### Band gaps across crystals of space group I-4

For 14 crystals of space group I-4, the band gaps were calculated with PBE+D3(BJ). The calculations were run in GPAW 26.7.0, and the results are collected in the table below. The structures were not relaxed at the level used here. They were relaxed beforehand with PBEsol. The mean atomic mass is determined by the formula and does not depend on the calculations.

| crystal | band gap (eV) | mean atomic mass (u) |
|---|---|---|
| CdHgSnTe4 | 0.184 | 134.59 |
| CdHgSnSe4 | 0.436 | 106.80 |
| GaInCu2S4 | 0.462 | 54.98 |
| AlGaAg2Se4 | 0.750 | 78.54 |
| ZnIn2Se4 | 1.029 | 87.27 |
| CdHgSnS4 | 1.042 | 79.99 |
| GeSnSe4 | 1.233 | 84.54 |
| Ag2HgI4 | 1.238 | 131.99 |
| AlGaCu2S4 | 1.265 | 44.00 |
| AlGaAg2S4 | 1.489 | 55.09 |
| SiGeSn2O8 | 1.490 | 38.84 |
| Al5AsP4 | 1.544 | 33.37 |
| LiGa2CuS4 | 1.723 | 42.27 |
| GaCu2BS4 | 1.840 | 41.98 |

Crystals with a larger band gap tend to have a lower mean atomic mass. The tendency does not hold for Ag2HgI4 and GaInCu2S4: Ag2HgI4 has the larger band gap, 1.238 eV against 0.462 eV, but a higher mean atomic mass, 131.99 u against 54.98 u. The 3 crystals that contain cadmium have a mean band gap of 0.554 eV. For the others, the mean is 1.278 eV. Band gaps calculated with PBE+D3(BJ) are usually smaller than measured ones.